Below are 12 films with (10-10) faces with their surface energy and band gap, as calculated using the unnamed code with r2SCAN+D3(BJ).

\begin{tabular}{lrrrr}
\hline
crystal & crystal structure & film & surface energy (J/m²) & band gap (eV) \\
\hline
Li2SnF6(10-10) & P-31m & 8.7 Å & 0.49 & 6.5 \\
H4NF(10-10) & P6\_3mc & 3.8 Å & 0.21 & 6.5 \\
Mg2SnS3(10-10) & P-3m1 & 6.6 Å & 0.67 & 2.5 \\
AlCuO2(10-10) & P6\_3/mmc & 12.3 Å & 1.43 & 1.8 \\
In6SbAs2P3(10-10) & P31m & 13.0 Å & 0.65 & 1.2 \\
ScInN2(10-10) & R-3m & 4.7 Å & 2.90 & 0.0 \\
CdCN2(10-10) & R-3m & 5.1 Å & 1.21 & 0.0 \\
Zn2Al7(10-10) & P-31m & 12.7 Å & 1.25 & 0.0 \\
WMoN2(10-10) & P-3m1 & 4.9 Å & 2.31 & 0.0 \\
HfAl2(10-10) & P6\_3/mmc & 13.6 Å & 2.12 & 0.0 \\
LiZrTa(10-10) & P6\_3/mmc & 16.5 Å & 1.59 & 0.0 \\
Sc2VN3(10-10) & P-3m1 & 13.3 Å & 3.04 & 0.0 \\
\hline
\end{tabular}

Crystals with a larger band gap mostly have a lower surface energy, though not in every case. Compare AlCuO2(10-10) with CdCN2(10-10). The band gap of AlCuO2(10-10) is larger (1.8 eV against 0.0 eV), yet its surface energy (1.43 J/m²) is higher than that of CdCN2(10-10) (1.21 J/m²).